Films with (11-20) faces: density of states near the Fermi level and work function

For 8 films with (11-20) faces, the density of states near the Fermi level and work function were calculated with r2SCAN+rVV10 using VASP 6.6.1, and the results are collected below. The crystal structures were relaxed with r2SCAN before these calculations.

| crystal | crystal structure | film | DOS within 0.2 eV of the Fermi level (states/eV per atom) | work function (eV) |
|---|---|---|---|---|
| Y2C(11-20) | R-3m | 8.9 Å | 0.957 | 2.9 |
| TaN(11-20) | WC type | 5.9 Å | 0.540 | 4.6 |
| Al3Ir(11-20) | R-3m | 8.6 Å | 0.434 | 4.4 |
| HfB2(11-20) | P6/mmm | 9.4 Å | 0.442 | 4.4 |
| SiGe2C(11-20) | P3m1 | 5.3 Å | 0.555 | 5.2 |
| AgAu(11-20) | WC type | 8.6 Å | 0.331 | 4.6 |
| MoB2(11-20) | P6/mmm | 4.5 Å | 0.564 | 5.3 |
| ZnCuTe2(11-20) | P3m1 | 8.3 Å | 0.472 | 5.5 |

No clear link between the work function and the density of states near the Fermi level shows up in these results. ZnCuTe2(11-20) has the largest work function in the table, at 5.5 eV, and Y2C(11-20) the smallest, at 2.9 eV.